Computed work function, density of states near the Fermi level and mean nearest-neighbour distance for films that contain nitrogen

Calculated values of the work function, density of states near the Fermi level and mean nearest-neighbour distance are reported here for 15 films that contain nitrogen. All calculations used PBEsol as implemented in the unnamed code.

\begin{tabular}{lrrrrr}
\hline
crystal & crystal structure & film & work function (eV) & DOS within 0.2 eV of the Fermi level (states/eV per atom) & mean nearest-neighbour distance (Å) \\
\hline
TiN(001) & rock salt & 8.4 Å & 2.831 & 0.513 & 2.0268 \\
Hf3CN2(001) & Immm & 4.8 Å & 2.990 & 0.466 & 2.2125 \\
MgSc2N(10-10) & P6\_3/mmc & 8.3 Å & 3.128 & 0.945 & 2.3705 \\
ZrN(10-10) & NiAs type & 11.0 Å & 3.424 & 0.395 & 2.2340 \\
TaNbN(11-20) & P3m1 & 6.2 Å & 3.683 & 0.725 & 2.0712 \\
Zr2HfN3(10-10) & – & 8 Å, Hf at the surface & 3.718 & 0.376 & 2.2144 \\
HfN(10-10) & NiAs type & 10.8 Å & 3.801 & 0.381 & 2.2116 \\
MgMnMo2N4(11-20) & P-3m1 & 7.1 Å & 4.105 & 0.480 & 2.0181 \\
InN(110) & rock salt & 16.5 Å & 4.491 & 0.111 & 2.2746 \\
AlB2PN2(100) & Imm2 & 7.7 Å & 4.508 & 0.143 & 1.5457 \\
VWN2(100) & Imm2 & 5.6 Å & 4.513 & 0.698 & 2.0092 \\
V8N(100) & P4\_2/mnm & 4.3 Å & 4.648 & 1.575 & 2.1399 \\
Re3N(11-20) & P-6m2 & 7.0 Å & 4.823 & 0.781 & 2.1788 \\
Ta3Mo9C4N8(10-10) & – & 7 Å, C at the surface & 4.832 & 0.518 & 2.1020 \\
Ta3Mo9As4N8(10-10) & – & 7 Å, As at the surface & 5.073 & 0.633 & 2.2011 \\
\hline
\end{tabular}

- The highest density of states near the Fermi level in the table belongs to V8N(100) (1.575 states/eV per atom). The lowest belongs to InN(110) (0.111 states/eV per atom).
- Comparing density of states near the Fermi level with work function across the table reveals no clear trend.
- TiN(001) and Ta3Mo9C4N8(10-10) have nearly the same density of states near the Fermi level (0.513 states/eV per atom and 0.518 states/eV per atom) but clearly different values of work function (2.831 eV and 4.832 eV).